## A comparison of change in volume per atom, density of states near the Fermi level and distance to the site's neighbours for point defects in crystals that contain tin

The table below lists the change in volume per atom, density of states near the Fermi level and distance to the site's neighbours of 10 point defects in crystals that contain tin, all of which were calculated with PBEsol in the unnamed code.

| crystal | crystal structure | defect | change in volume (%) | DOS within 0.4 eV of the Fermi level (states/eV per atom) | mean distance to neighbours (Å) |
|---|---|---|---|---|---|
| Zr2Hf3Sn | Pmm2 | 25% Pb | 0.5 | 0.94 | 3.15 |
| In4Sn3Pb | I-42m | Al-doped, cell of 32 atoms | -1.3 | 0.55 | 2.96 |
| NiAuSn6Bi2 | C2 | 5.56% In | -0.2 | 0.44 | 3.04 |
| In2AuSn2 | C222 | 8.33% As | -0.8 | 0.41 | 2.78 |
| Sn5Se7 | C2/m | 10% Bi | 0.5 | 0.34 | 2.84 |
| Cu3Sn | P6_3/mmc | Mn-doped, cell of 24 atoms | 0.6 | 0.32 | 2.69 |
| Si3GeSn4 | R3m | 6.25% In, +1% biaxial strain in the (0001) plane | 0.6 | 0.21 | 2.73 |
| SiGe3Sn2 | P3m1 | 25% In | -0.4 | 0.18 | 2.64 |
| GeSn5 | Cm | Sb-doped, cell of 24 atoms | 0.9 | 0.16 | 2.88 |
| Ge11Sn5 | Pmm2 | 4.55% As | 0.8 | 0.13 | 2.60 |

Crystals with a higher density of states near the Fermi level tend to have a larger distance to the site's neighbours as well, although this is a general tendency and not a strict rule. When Mn-doped Cu3Sn and Sb-doped GeSn5 are compared, the tendency is reversed: Mn-doped Cu3Sn has the higher density of states near the Fermi level, 0.32 states/eV per atom against 0.16 states/eV per atom, yet its distance to the site's neighbours is smaller, 2.69 Å against 2.88 Å.

At 0.94 states/eV per atom, the density of states near the Fermi level of Zr2Hf3Sn with 25% Pb is the highest in the table, whereas Ge11Sn5 with 4.55% As has the lowest density of states near the Fermi level, with 0.13 states/eV per atom. Among the 4 crystals that contain germanium, the density of states near the Fermi level averages 0.17 states/eV per atom, whereas the other crystals average 0.50 states/eV per atom.